Computed band gap and ionisation energy, films that contain gallium

The table lists the band gap and ionisation energy of 6 films that contain gallium, calculated with vdW-DF2 in SIESTA. The structures had been relaxed beforehand with a different method, r2SCAN.

| crystal | crystal structure | film | band gap (eV) | ionisation energy (eV) |
|---|---|---|---|---|
| Al4GaSb5(100) | Imm2 | 6.5 Å | 0.3 | 4.88 |
| GaIn2SbAs2(100) | Imm2 | 6.5 Å | 0.5 | 4.98 |
| GaCuSe2(110) | I-42d | 7.9 Å | 1.2 | 5.31 |
| AlGa2As2P(010) | Imm2 | 4.0 Å | 1.7 | 5.41 |
| ScAl2GaO6(10-10) | P-3m1 | 10.9 Å | 2.4 | 6.30 |
| LiGaSe2(110) | I-42d | 4.2 Å | 2.6 | 6.11 |

At 6.30 eV, the ionisation energy of ScAl2GaO6(10-10) is the highest. At 4.88 eV, that of Al4GaSb5(100) is the lowest. Crystals with a larger band gap mostly have a higher ionisation energy. Compare LiGaSe2(110) and ScAl2GaO6(10-10): LiGaSe2(110) has the larger band gap (2.6 eV, 2.4 eV), but the lower ionisation energy (6.11 eV, 6.30 eV).